**Exercise: comparing band gap, effective electron mass and effective hole mass across crystals that contain oxygen**

For this exercise, 7 crystals that contain oxygen were calculated with LDA in Quantum ESPRESSO, and the table gives their band gap, effective electron mass and effective hole mass. Before these calculations, the structures were relaxed with a different method, rev-vdW-DF2.

\begin{tabular}{lrrrr}
\hline
crystal & structure & band gap (eV) & electron mass (mₑ) & hole mass (mₑ) \\
\hline
Sr2Pb2SO3 & Fmm2 & 0.585 & 0.3 & 0.296 \\
Y2Ge2O5 & P-3m1 & 0.594 & 0.4 & 1.637 \\
ScSbO3 & P4mm & 0.607 & 0.3 & 0.566 \\
GeSnO2 & Pmc2\_1 & 0.672 & 0.4 & 0.570 \\
GePbO2 & P4/nmm & 1.201 & 0.4 & 1.256 \\
MgGeO2 & P4mm & 1.446 & 0.8 & 1.597 \\
VPb3PO8 & R3m & 3.025 & 1.1 & 1.777 \\
\hline
\end{tabular}

As a rule, the effective hole mass and the effective electron mass rise together here, although the rule need not hold for every pair. Check Y2Ge2O5 and MgGeO2 for yourself. Y2Ge2O5 has the larger effective hole mass (1.637 mₑ, against 1.597 mₑ for MgGeO2), yet its effective electron mass (0.4 mₑ) is smaller than that of MgGeO2 (0.8 mₑ).